**Density of states near the Fermi level, outward shift of the neighbours, defect formation energy and maximum shift of a host atom of zirconium vacancies**

The density of states near the Fermi level, outward shift of the neighbours, defect formation energy and maximum shift of a host atom given here for 11 zirconium vacancies were calculated, with PBEsol as the method and VASP as the code.

| crystal | crystal structure | defect | DOS within 0.4 eV of the Fermi level (states/eV per atom) | mean outward shift of neighbours (Å) | defect formation energy (eV) | max. shift of a host atom (Å) |
|---|---|---|---|---|---|---|
| ZrHf | R-3m | Zr vacancy, cell of 31 atoms | 1.4 | -0.01 | 2.183 | 0.04 |
| ZrTa4C5 | R-3m | Zr vacancy, cell of 39 atoms | 0.3 | 0.05 | 6.447 | 0.07 |
| Zr2Hf3N5 | R-3m | Zr vacancy, cell of 29 atoms | 0.3 | 0.05 | 2.955 | 0.07 |
| Zr3NbC4 | R-3m | Zr vacancy (site 1 of 2), cell of 31 atoms | 0.3 | 0.07 | 8.523 | 0.08 |
| ZrHfN2 | I4_1/amd | Zr vacancy, cell of 31 atoms | 0.3 | 0.05 | 3.020 | 0.08 |
| ZrSi | Cmcm | Zr vacancy, cell of 23 atoms | 0.4 | -0.06 | 2.046 | 0.09 |
| ZrAl2 | P6_3/mmc | Zr vacancy, cell of 35 atoms | 0.4 | 0.01 | 1.536 | 0.11 |
| Zr4C3N | Pm-3m | Zr vacancy (next to 4 C and 2 N), cell of 31 atoms | 0.2 | 0.11 | 7.420 | 0.13 |
| ZrP2 | Pnma | Zr vacancy, cell of 23 atoms | 0.3 | -0.05 | 1.858 | 0.24 |
| Zr6AlSn | Pm-3 | Zr vacancy, cell of 31 atoms | 1.2 | -0.01 | 1.986 | 0.26 |
| ZrTiH2 | Pmmm | Zr vacancy, cell of 31 atoms | 0.6 | -0.22 | 2.437 | 0.30 |

The defect formation energy and the outward shift of the neighbours broadly follow each other in this table: where one is higher, the other is mostly larger. Compare the Zr vacancy in ZrTiH2 and the Zr vacancy in ZrAl2: the Zr vacancy in ZrTiH2 has a higher defect formation energy, 2.437 eV against 1.536 eV, and still its outward shift of the neighbours of -0.22 Å is smaller than the 0.01 Å of the Zr vacancy in ZrAl2.

For the defect energies, the defects are taken as neutral and the atoms are exchanged with the pure elements.